## Calculated mean nearest-neighbour distance, density of states near the Fermi level and surface energy of films that contain silicon

Below are the mean nearest-neighbour distance, density of states near the Fermi level and surface energy of 10 films that contain silicon. All values were calculated with LDA in CP2K 2026.2.

| crystal | crystal structure | film | mean nearest-neighbour distance (Å) | DOS within 0.2 eV of the Fermi level (states/eV per atom) | surface energy (J/m²) |
|---|---|---|---|---|---|
| SiGe2C(11-20) | P3m1 | 3.5 Å | 1.945 | 0.117 | 0.740 |
| SiGe2Pb(11-20) | P3m1 | 6.3 Å | 2.456 | 0.546 | 0.902 |
| NiSi(110) | Pmmn | 11.0 Å | 2.281 | 0.214 | 1.242 |
| TiNiSi2(100) | Pmmn | 5.8 Å | 2.304 | 0.536 | 1.645 |
| CoNiSi4(101) | P4/mmm | 12.3 Å | 2.269 | 0.257 | 1.665 |
| TiNiSi4(11-20) | R-3m | 5.5 Å | 2.300 | 0.577 | 1.841 |
| TiSi2(001) | Fddd | 6.4 Å | 2.508 | 0.867 | 2.283 |
| VSi2(0001) | P6_222 | 6.3 Å | 2.457 | 1.020 | 2.541 |
| MoSi2(110) | I4/mmm | 4.6 Å | 2.497 | 0.704 | 2.557 |
| Zr3Si2(100) | P4/mbm | 10.7 Å | 2.593 | 0.988 | 2.613 |

As a tendency, crystals with a higher surface energy also showed a higher density of states near the Fermi level. One exception was CoNiSi4(101): its surface energy was higher than that of SiGe2Pb(11-20) (1.665 J/m² against 0.902 J/m²), yet its density of states near the Fermi level was lower (0.257 states/eV per atom against 0.546 states/eV per atom). For surface energy, the extremes were Zr3Si2(100) at 2.613 J/m² and SiGe2C(11-20) at 0.740 J/m².